**Table of density of states near the Fermi level and maximum shift of a host atom for point defects in crystals that contain germanium**

For each of the 15 point defects in crystals that contain germanium below, the density of states near the Fermi level and maximum shift of a host atom were calculated with PBEsol, using VASP.

<table>
<tr><th>crystal</th><th>crystal structure</th><th>defect</th><th>DOS within 0.4 eV of the Fermi level (states/eV per atom)</th><th>max. shift of a host atom (Å)</th></tr>
<tr><td>Ti4AlGeC2</td><td>P-6m2</td><td>Al-on-Ti antisite (site 1 of 2), cell of 32 atoms</td><td>0.4</td><td>0.0</td></tr>
<tr><td>La2ZnPtGe2</td><td>P-6m2</td><td>Pt vacancy, cell of 23 atoms</td><td>0.7</td><td>0.0</td></tr>
<tr><td>YTiGe</td><td>P4/nmm</td><td>Ti vacancy, cell of 23 atoms</td><td>1.2</td><td>0.1</td></tr>
<tr><td>ScAuGe</td><td>P6_3mc</td><td>Au-on-Sc antisite, cell of 36 atoms</td><td>0.3</td><td>0.1</td></tr>
<tr><td>GeSb2Te2Se2</td><td>R-3m</td><td>Ge-on-Se antisite, cell of 28 atoms</td><td>0.4</td><td>0.1</td></tr>
<tr><td>Hf4Co7Ge6</td><td>Im-3m</td><td>Hf vacancy, cell of 33 atoms</td><td>0.5</td><td>0.2</td></tr>
<tr><td>HfNi2PdGe2</td><td>P4mm</td><td>Ni-on-Ge antisite (next to 4 Hf, 4 Ni and 1 Pd), cell of 24 atoms</td><td>0.8</td><td>0.2</td></tr>
<tr><td>Si2GeSnC2</td><td>P3m1</td><td>Sn-on-C antisite (next to 3 Si and 1 Sn), cell of 24 atoms</td><td>0.1</td><td>0.4</td></tr>
<tr><td>Pt4SiGe</td><td>C2/m</td><td>Pt-on-Si antisite, cell of 24 atoms</td><td>0.4</td><td>0.4</td></tr>
<tr><td>Si3Ge2Sn2C3</td><td>R3m</td><td>Si vacancy (site 3 of 3), cell of 29 atoms</td><td>0.2</td><td>0.4</td></tr>
<tr><td>Si7Ge6C</td><td>R3m</td><td>Si vacancy (site 3 of 7), cell of 41 atoms</td><td>0.2</td><td>0.8</td></tr>
<tr><td>Si7Ge</td><td>R3</td><td>Ge vacancy, cell of 31 atoms</td><td>0.2</td><td>1.2</td></tr>
<tr><td>Si2GeC</td><td>R3m</td><td>C vacancy, cell of 27 atoms</td><td>0.2</td><td>1.4</td></tr>
<tr><td>Pt4Si3Ge</td><td>Pmc2_1</td><td>Si interstitial, cell of 33 atoms</td><td>0.3</td><td>1.6</td></tr>
<tr><td>Si5GeC4</td><td>Cm</td><td>Si vacancy (site 5 of 5), cell of 29 atoms</td><td>0.0</td><td>1.9</td></tr>
</table>

The density of states near the Fermi level and the maximum shift of a host atom tend to move in opposite directions across the table. Compare the Si interstitial in Pt4Si3Ge and the Sn-on-C antisite in Si2GeSnC2: the maximum shift of a host atom is larger for the Si interstitial in Pt4Si3Ge (1.6 Å as opposed to 0.4 Å), yet the density of states near the Fermi level of the Si interstitial in Pt4Si3Ge is higher, at 0.3 states/eV per atom against 0.1 states/eV per atom. Crystals that contain silicon, of which there are 8, have a mean maximum shift of a host atom of 1.0 Å. The rest average 0.1 Å.